For 16 crystals that contain oxygen, the table reports minimum direct gap and electronic permittivity as obtained from calculations with AK13. These calculations were carried out in VASP. Before these calculations, all structures had been relaxed with r2SCAN. Unlike the other columns, the mean atomic mass comes from the formula alone.

```
crystal            minimum direct gap (eV)  electronic relative permittivity  mean atomic mass (u)
ScNbO4 (P2/c)                        3.813                             5.023                 33.64
Ca2ZnO3 (P-3m1)                      4.540                             3.760                 32.26
CdSiO3 (R-3)                         3.669                             3.572                 37.70
CdSnO3 (R-3)                         2.463                             3.936                 55.82
Pb3O4 (Pbam)                         2.093                             5.394                 97.94
Al2AgAuO4 (P-6m2)                    2.564                             5.938                 52.85
ScSbO4 (Cmmm)                        2.591                             4.024                 38.45
ScPO4 (Cmmm)                         2.200                             4.059                 23.32
LiAl2AgO4 (P-6m2)                    3.969                             3.667                 29.10
ZnSnO3 (R3c)                         2.252                             4.038                 46.42
Ca3HfSnO7 (I4mm)                     4.611                             3.630                 44.12
ZnO (P6_3mc)                         1.871                             3.821                 40.69
Ca2CdO3 (P-3m1)                      3.860                             3.788                 40.09
Ca2MgO3 (P-3m1)                      5.835                             3.278                 25.41
ScAsO4 (Cmmm)                        1.865                             4.282                 30.65
HfCdO3 (R-3)                         4.497                             3.984                 67.78
```

Ca2MgO3 shows the largest minimum direct gap in the table, with 5.835 eV. ScAsO4 lies at the other end, with 1.865 eV. The data show a tendency for the electronic permittivity and the minimum direct gap to move in opposite directions. A crystal with a higher electronic permittivity mostly has a smaller minimum direct gap. The trend does not hold for ScNbO4 relative to ZnO. The electronic permittivity is higher for ScNbO4 (5.023) than for ZnO (3.821). The minimum direct gap of ScNbO4 (3.813 eV) is nonetheless larger than that of ZnO (1.871 eV). A single element is replaced by the next one down its group in the series ScPO4 2.200 eV, ScAsO4 1.865 eV, ScSbO4 2.591 eV. The minimum direct gap shows no steady trend across these replacements.